Crystals that contain indium, Debye temperature and formation energy

Computed with SevenNet-l3i5+D3(BJ) (SevenNet): Debye temperature and formation energy for 8 crystals that contain indium.

| crystal | elastic Debye temperature (K) | formation energy (eV/atom) |
|---|---|---|
| AlInO3 (Cm) | 486.42 | −2.209 |
| AlGaIn2O6 (Cm) | 428.01 | −1.969 |
| NbInGe2O8 (I-4m2) | 512.85 | −1.855 |
| RbInH8N4 (P4/n) | 259.78 | −0.341 |
| Al2In3As3P2 (R3m) | 291.04 | −0.290 |
| AlInCu2Te4 (I-4) | 200.84 | −0.228 |
| AlGaIn6N8 (Pm) | 404.40 | −0.225 |
| Ga3In4As7 (R3m) | 238.70 | −0.211 |

The formation energy and the Debye temperature tend to move in opposite directions: higher formation energy, lower Debye temperature. An exception: AlGaIn6N8 has a higher formation energy than RbInH8N4 (−0.225 eV/atom, −0.341 eV/atom), and still its Debye temperature is higher (404.40 K, 259.78 K). Averaged over the 3 crystals that contain oxygen, the formation energy is −2.011 eV/atom, against −0.259 eV/atom for the rest. The highest formation energy belongs to Ga3In4As7 (−0.211 eV/atom) and the lowest to AlInO3 (−2.209 eV/atom). With almost equal formation energy (−0.228 eV/atom and −0.225 eV/atom), AlInCu2Te4 and AlGaIn6N8 still differ clearly in Debye temperature (200.84 K and 404.40 K).